The longitudinal speed of sound, elastic constant C11 and bulk modulus shown in the table for 10 crystals that contain germanium are not measured but computed, using CHGNet 0.3.0 as implemented in the chgnet package.

```
crystal                     longitudinal speed of sound (km/s)  C11 (GPa)  bulk modulus (GPa)
CsRbGeF6 (F-43m)                                         2.346      22.63               14.10
CsGeBr3 (cubic perovskite)                               2.612      27.95               20.70
GeTe (rock salt)                                         2.896      54.05               44.95
CsGeCl3 (cubic perovskite)                               3.634      58.55               30.53
Fe3Ge (Cu3Au type)                                       3.943     110.11              105.40
ZnCu2GeS4 (I-42m)                                        4.360      76.07               67.51
Si2Ge (P3m1)                                             4.807      85.52               62.26
Ni3Ge (Cu3Au type)                                       5.010     210.42              183.32
SiGe (rock salt)                                         5.172     151.32               98.30
GeC (zinc blende)                                        6.421     220.39              203.46
```

A general trend links the two properties, in that a higher elastic constant C11 usually comes with a higher longitudinal speed of sound. Fe3Ge and ZnCu2GeS4 run against this tendency. Fe3Ge has the higher elastic constant C11 (110.11 GPa against 76.07 GPa), while its longitudinal speed of sound of 3.943 km/s is lower than the 4.360 km/s of ZnCu2GeS4. Of all the crystals in the table, GeC has the highest longitudinal speed of sound, at 6.421 km/s, whereas CsRbGeF6 has the lowest longitudinal speed of sound, at 2.346 km/s.